I computed minimum optical phonon frequency and shear modulus for 10 crystals of space group Cm with PET-OMat-S+D3(BJ), using UPET 0.3.1. The results are in the table.

<table>
<tr><th>crystal</th><th>min. optical phonon at Γ (cm⁻¹)</th><th>shear modulus (GPa)</th></tr>
<tr><td>Cs6ZnSnTe6</td><td>21.05</td><td>4.2</td></tr>
<tr><td>MgPbBr2Cl2</td><td>48.16</td><td>9.8</td></tr>
<tr><td>Ga2InSe3</td><td>37.47</td><td>17.2</td></tr>
<tr><td>Al8Se5S3</td><td>22.60</td><td>17.6</td></tr>
<tr><td>Bi3SbTe5Se</td><td>32.89</td><td>18.1</td></tr>
<tr><td>TiPtSnSe6</td><td>61.07</td><td>24.0</td></tr>
<tr><td>W2Mo2Te3S5</td><td>65.73</td><td>26.3</td></tr>
<tr><td>TaNb2Bi3</td><td>48.44</td><td>40.0</td></tr>
<tr><td>B2PN</td><td>265.01</td><td>104.7</td></tr>
<tr><td>YSc2In3N6</td><td>107.63</td><td>106.5</td></tr>
</table>

The minimum optical phonon frequency is highest for B2PN, with 265.01 cm⁻¹, and lowest for Cs6ZnSnTe6, with 21.05 cm⁻¹. Where the minimum optical phonon frequency is higher, the shear modulus is mostly higher as well. One exception: MgPbBr2Cl2 has a higher minimum optical phonon frequency than Al8Se5S3, 48.16 cm⁻¹ against 22.60 cm⁻¹, but its shear modulus is lower, 9.8 GPa against 17.6 GPa.